### Computed maximum gap near the Fermi level, distance to the site's neighbours and change in volume per atom, point defects in crystals that contain phosphorus

Calculated maximum gap near the Fermi level, distance to the site's neighbours and change in volume per atom for 9 point defects in crystals that contain phosphorus are tabulated here. Method: r2SCAN, program: unnamed code.

| crystal | crystal structure | defect | max. gap near the Fermi level (eV) | mean distance to neighbours (Å) | change in volume (%) |
|---|---|---|---|---|---|
| Na2PS3 | C2/m | K-doped, cell of 36 atoms | 3.19 | 3.05 | 2.9 |
| CdGeP2 | I-42d | Si-doped, cell of 40 atoms | 1.35 | 2.26 | -0.5 |
| Al2Ga4P5N | C2 | Zn-doped, cell of 36 atoms | 1.14 | 2.07 | 0.0 |
| BP | wurtzite | Sn-doped, cell of 72 atoms | 1.13 | 2.33 | 2.6 |
| ZnSnP2 | I-42d | Ti-doped, cell of 40 atoms | 1.04 | 2.40 | -0.8 |
| Na4HgP2 | R-3m | Ge-doped, cell of 28 atoms | 0.63 | 2.48 | 1.5 |
| Al2PN | R3m | Ga-doped, cell of 52 atoms | 0.41 | 1.99 | 0.0 |
| Al4As3P | P-43m | 16.7% Sn | 0.30 | 2.59 | 3.7 |
| Ga4Sb2AsP | Pm | S-doped, cell of 32 atoms | 0.26 | 2.50 | 0.9 |

The change in volume per atom spans -0.8 % (Ti-doped ZnSnP2) to 3.7 % (Al4As3P with 16.7% Sn). Crystals with a larger change in volume per atom mostly have a larger distance to the site's neighbours. Not every pair follows this. For Zn-doped Al2Ga4P5N the change in volume per atom is 0.0 %, for Ti-doped ZnSnP2 it is -0.8 %, yet the distance to the site's neighbours of Zn-doped Al2Ga4P5N, at 2.07 Å, is smaller than the 2.40 Å of Ti-doped ZnSnP2.